**Density of states near the Fermi level, change in volume per atom and substitution energy across point defects in crystals that contain oxygen**

Here we give the density of states near the Fermi level, change in volume per atom and substitution energy for 7 point defects in crystals that contain oxygen. These are calculated values, obtained with HSE06 in the unnamed code.

| crystal | crystal structure | defect | DOS within 0.4 eV of the Fermi level (states/eV per atom) | change in volume (%) | substitution energy (eV) |
|---|---|---|---|---|---|
| La2BiO2 | I4/mmm | S-doped, cell of 25 atoms | 0.15 | 3.754 | 4.044 |
| Sr2RuO4 | I4/mmm | N-doped, cell of 35 atoms | 0.15 | 1.654 | 3.370 |
| SrCu2O3 | Cmmm | Au-doped, cell of 36 atoms | 0.22 | 1.576 | 1.427 |
| Ba2NaTa3O9 | P-3m1 | N-doped, cell of 30 atoms | 0.16 | 0.301 | 2.315 |
| Ti2O | CdI2 type | N-doped, cell of 27 atoms | 0.24 | 0.123 | 1.291 |
| Nb4O5 | P4_2/nmc | N-doped, cell of 36 atoms | 0.20 | -0.228 | 2.967 |
| IrO2 | P4_2/mnm | Ru-doped, cell of 24 atoms | 0.36 | -0.308 | -0.774 |

Sorting the table by change in volume per atom shows the density of states near the Fermi level mostly decreasing as the change in volume per atom increases. The trend has exceptions. Au-doped SrCu2O3 has a larger change in volume per atom than N-doped Ba2NaTa3O9 (1.576 % against 0.301 %), yet its density of states near the Fermi level, 0.22 states/eV per atom, is higher than that of N-doped Ba2NaTa3O9, 0.16 states/eV per atom. The change in volume per atom ranges from -0.308 % for Ru-doped IrO2 to 3.754 % for S-doped La2BiO2. The defect energies are given for neutral defects, with atoms exchanged with the pure elements.